# Calculated bulk modulus, volume per atom and maximum zone-centre phonon frequency without LO shift of crystals that contain carbon

The following table gives calculated values for the bulk modulus, volume per atom and maximum zone-centre phonon frequency without LO shift of 12 crystals that contain carbon. All values come from PET-OMat-S calculations performed in UPET 0.3.1.

| crystal | bulk modulus (GPa) | volume per atom (Å³) | max. phonon at Γ, no LO shift (cm⁻¹) |
|---|---|---|---|
| NbRu4MoC6 (P-6m2) | 316 | 10.159 | 638.5 |
| TaNb2C3 (Immm) | 295 | 11.365 | 608.7 |
| HfNb4C2N3 (R3m) | 269 | 11.410 | 651.7 |
| Hf2TiC3 (P-3m1) | 232 | 11.779 | 664.3 |
| HfCrC2 (P4/mmm) | 232 | 10.879 | 705.1 |
| LaGdB8C4 (I4/mmm) | 210 | 9.315 | 1346.5 |
| Fe3RuC4 (R3) | 200 | 8.871 | 762.3 |
| Ti3Al2W3C4 (P-3m1) | 200 | 12.469 | 672.3 |
| Cr3Al2WC2 (P3m1) | 176 | 11.798 | 647.8 |
| HfSi3Ge2C2 (R3m) | 117 | 15.161 | 778.7 |
| KIn2SbC (P4mm) | 24 | 28.692 | 349.7 |
| K4ZnSeC (R3m) | 16 | 32.413 | 657.4 |

A higher bulk modulus is usually accompanied by a smaller volume per atom in this table. Not every pair follows the trend. HfNb4C2N3, whose bulk modulus is higher than that of Fe3RuC4 (269 GPa versus 200 GPa), has a volume per atom of 11.410 Å³, which is larger than the 8.871 Å³ found for Fe3RuC4.

Calculations of this kind do not show whether all of these crystals can be made, and some of them exist only on paper.